For 10 crystals that contain cobalt, we calculated the minimum optical phonon frequencies with rigid-ion Morse, using LAMMPS 22 Jul 2025, and the results are collected in the table below. The mean atomic mass is included for reference and is obtained from the formula alone, not from the calculations.

```
crystal        structure  mean atomic mass (u)  min. optical phonon at Γ (cm⁻¹)
MgCoO2            Pmn2_1                    29                           106.18
ZrCoO3               R-3                    40                           136.29
ZnCoO2                Cm                    39                            95.65
MgCoO2              Ama2                    29                            62.01
MgCoO2              R-3m                    29                           186.42
MgCoO2               R3m                    29                            72.06
Li2CoGeO4           P2/m                    26                          −103.84
MgCo3O4               Cm                    33                           114.34
Al2CoO4           spinel                    25                           192.91
Ca6Ti2ZnCoO12        R32                    30                           105.44
```

The values of the minimum optical phonon frequency span from −103.84 cm⁻¹, found for Li2CoGeO4, to 192.91 cm⁻¹, found for Al2CoO4. The mean atomic mass does not follow the minimum optical phonon frequency in any evident way across this set.

In the phonon table, negative frequencies stand for imaginary modes, which indicate that the structure is not stable in this form.